For 10 crystals of three elements the table gives minimum direct gaps. The numbers were calculated with HSEsol, run in VASP 6.6.1. The atoms sit where a prior PBEsol relaxation put them. Mean atomic mass is read off the composition, so it is not a result of the runs.

| crystal | minimum direct gap (eV) | mean atomic mass (u) |
|---|---|---|
| ZnGeN2 (R3m) | 0.5 | 42 |
| Cd5Te3Se2 (I-4m2) | 1.3 | 110 |
| AlInAs2 (P-4m2) | 1.5 | 73 |
| CuInS2 (P3m1) | 1.6 | 61 |
| ScTlSe2 (R-3m) | 1.8 | 102 |
| Al5SbAs4 (I-4m2) | 1.8 | 56 |
| TiSi2C3 (P3m1) | 2.0 | 23 |
| Ti2N2O (Cmc2_1) | 3.3 | 28 |
| KBrO3 (R3m) | 5.0 | 33 |
| Si2N2O (Cmc2_1) | 6.5 | 20 |

The minimum direct gap spans from ZnGeN2, at 0.5 eV, to Si2N2O, at 6.5 eV. A larger minimum direct gap usually comes with a lower mean atomic mass here, with some exceptions. The trend fails for ScTlSe2 and ZnGeN2. ScTlSe2 leads in minimum direct gap, 1.8 eV to 0.5 eV, and yet its mean atomic mass of 102 u is higher than the 42 u of ZnGeN2. The same thing happens with KBrO3 and TiSi2C3. KBrO3 has the larger minimum direct gap of the two, 5.0 eV compared with 2.0 eV, and still its mean atomic mass of 33 u is higher than that of TiSi2C3, which is 23 u. Split the table: the 3 crystals that contain oxygen average 4.9 eV in minimum direct gap, the remaining ones 1.5 eV.